Crystals that contain hafnium: electronic permittivity, density and minimum optical phonon frequency

The electronic permittivity, density and minimum optical phonon frequency shown here were calculated for 12 crystals that contain hafnium with the unnamed plane-wave code at the r2SCAN level.

| crystal | electronic relative permittivity | density (g/cm³) | min. optical phonon at Γ (cm⁻¹) |
|---|---|---|---|
| MgHfO3 (R-3) | 3.7 | 7.27 | 131.1 |
| Hf2SiGeO8 (I-4m2) | 3.8 | 7.24 | 128.5 |
| Lu2MgHfO6 (R3) | 3.9 | 8.68 | 119.4 |
| Hf2SiSnO8 (I-4m2) | 4.0 | 7.32 | 45.5 |
| BaSrHf2O6 (Imm2) | 4.2 | 7.95 | 26.1 |
| Hf3SiO8 (Immm) | 4.3 | 8.47 | 58.1 |
| HfGe3O8 (P-42m) | 4.5 | 7.19 | -201.5 |
| ZrHf3O8 (P-42m) | 4.8 | 9.37 | 65.3 |
| Ba2HfS4 (I4/mmm) | 6.1 | 4.99 | 57.7 |
| Hf2SN2 (P6_3/mmc) | 7.9 | 9.75 | 51.1 |
| HfS2 (P2_1/c) | 9.4 | 6.64 | 73.7 |
| HfSiC2 (R3m) | 10.5 | 7.30 | 140.6 |

HfSiC2 and HfGe3O8 mark the two ends of the range in minimum optical phonon frequency, with 140.6 cm⁻¹ and -201.5 cm⁻¹. Across these crystals, the minimum optical phonon frequency varies without a clear dependence on the electronic permittivity. Where the table shows a negative phonon frequency, the mode is imaginary and the structure is not stable in this form.